### Calculated density of states near the Fermi level and work function of films with (100) faces

The following table presents calculated values of the density of states near the Fermi level and work function for 9 films with (100) faces. The calculations were performed in GPAW with rSCAN. The crystal structures used in these calculations had previously been relaxed with PBEsol.

| crystal | crystal structure | film | DOS within 0.2 eV of the Fermi level (states/eV per atom) | work function (eV) |
|---|---|---|---|---|
| Ga5Bi2Sb3(100) | – | 14 Å, Bi at the surface | 0.414 | 4.3 |
| In4Au(100) | C2/m | 9.1 Å | 0.294 | 4.2 |
| PtGe2(100) | Pnnm | 8.6 Å | 0.592 | 5.0 |
| CeIr2P2(100) | P4/nmm | 8.2 Å | 0.862 | 4.1 |
| LaCu2Si2(100) | I4/mmm | 4.1 Å | 0.367 | 3.8 |
| Nb2Al3W3(100) | – | 8 Å, W at the surface | 0.692 | 5.0 |
| NbAl2Ru(100) | I-4m2 | 3.9 Å | 0.902 | 4.0 |
| GaSb(100) | – | 14 Å, Sb at the surface | 0.400 | 4.4 |
| WP(100) | – | 8 Å, P at the surface | 0.499 | 5.1 |

Among these crystals, the work function is largest for WP(100) (5.1 eV) and smallest for LaCu2Si2(100) (3.8 eV). The work function does not appear to follow the density of states near the Fermi level in any consistent way across this set of crystals.